### Calculated elastic constant C12 and shear modulus of crystals of three elements

The table lists elastic constant C12 and shear modulus for 9 crystals of three elements, calculated with r2SCAN in the unnamed plane-wave code.

| crystal | structure | C12 (GPa) | shear modulus (GPa) |
|---|---|---|---|
| YAl2N3 | P-3m1 | 145.0 | 127.35 |
| Ti2AsC | R-3m | 133.1 | 87.14 |
| ZrPtSi | half-Heusler | 128.3 | 69.54 |
| Sc2InN3 | P-3m1 | 112.5 | 130.61 |
| TiMoGe2 | P4mm | 97.8 | 88.41 |
| ZrMoSi2 | R-3m | 93.2 | 53.44 |
| Cu3Ag3Sn2 | P-6m2 | 82.7 | 32.83 |
| BaPbO3 | cubic perovskite | 63.1 | 71.76 |
| Ca3La3Pb2 | R-3m | 23.2 | 23.74 |

The highest shear modulus belongs to Sc2InN3 (130.61 GPa), the lowest to Ca3La3Pb2 (23.74 GPa). Crystals whose elastic constant C12 is higher tend to have a higher shear modulus as well. Compared with Sc2InN3, Ti2AsC has a higher elastic constant C12 (133.1 GPa, 112.5 GPa) and still a lower shear modulus (87.14 GPa, 130.61 GPa).